## Fermi velocity and density of states near the Fermi level across crystals that contain sulfur

Each row holds one of 8 crystals that contain sulfur, with its Fermi velocity and density of states near the Fermi level as calculated by PBE in FLEUR. The crystal structures come from an earlier relaxation with PBE+D3(BJ).

| crystal | structure | mean Fermi velocity (×10⁵ m/s) | DOS within 0.2 eV of the Fermi level (states/eV per atom) |
|---|---|---|---|
| SnTeS | R3m | 6.349 | 0.617 |
| SnSeS | R3m | 5.577 | 0.322 |
| GaS | NiAs type | 8.331 | 0.284 |
| NbS2 | CdI2 type | 4.866 | 0.540 |
| TiS2 | CdI2 type | 3.352 | 0.178 |
| ReSeS | R3m | 3.511 | 0.695 |
| AuBiS2 | P3m1 | 4.942 | 0.260 |
| InAuS2 | P3m1 | 3.665 | 0.176 |

The table's highest density of states near the Fermi level belongs to ReSeS (0.695 states/eV per atom), its lowest to InAuS2 (0.176 states/eV per atom). The density of states near the Fermi level varies without any clear dependence on the Fermi velocity.